**Tabulated density, band gap and mean nearest-neighbour distance for crystals that contain silicon**

Here we turn to 10 crystals that contain silicon. Their density, band gap and mean nearest-neighbour distance, as listed in the table, come from calculations with PBEsol performed in VASP. The column for mean atomic mass stands apart from the others, being derived from the formula rather than calculated.

```
crystal      structure  density (g/cm³)  band gap (eV)  mean nearest-neighbour distance (Å)  mean atomic mass (u)
SiSn4Pb3            Cm              6.7           0.00                                2.767                140.57
ZrSiGe            C2/c              6.3           0.00                                2.682                 63.98
NaScNi4Si2       P-6m2              5.0           0.00                                2.421                 44.86
Ni4Pt3RuSi8         Pm              9.0           0.00                                2.324                 71.61
HfWSiGeO8         Imm2              8.0           0.00                                1.854                 49.25
CdSiP2           P-4m2              4.0           0.40                                2.342                 50.61
SiGe              C2/c              3.9           0.43                                2.376                 50.36
ZrSi3O8           P2/m              4.7           1.26                                1.819                 25.29
SiGe3O8           P3m1              2.6           3.43                                1.671                 31.16
HfSiO4          P2_1/m              7.1           4.62                                1.737                 45.10
```

The 4 crystals that contain oxygen have a mean band gap of 2.33 eV, compared with 0.14 eV for the rest. Crystals with a larger mean nearest-neighbour distance tend to have a smaller band gap. Counter to this trend, the mean nearest-neighbour distance of SiGe (2.376 Å) is larger than that of HfWSiGeO8 (1.854 Å), and yet the band gap of SiGe (0.43 eV) is larger than that of HfWSiGeO8 (0.00 eV).

Calculations with PBEsol tend to give band gaps smaller than the measured ones.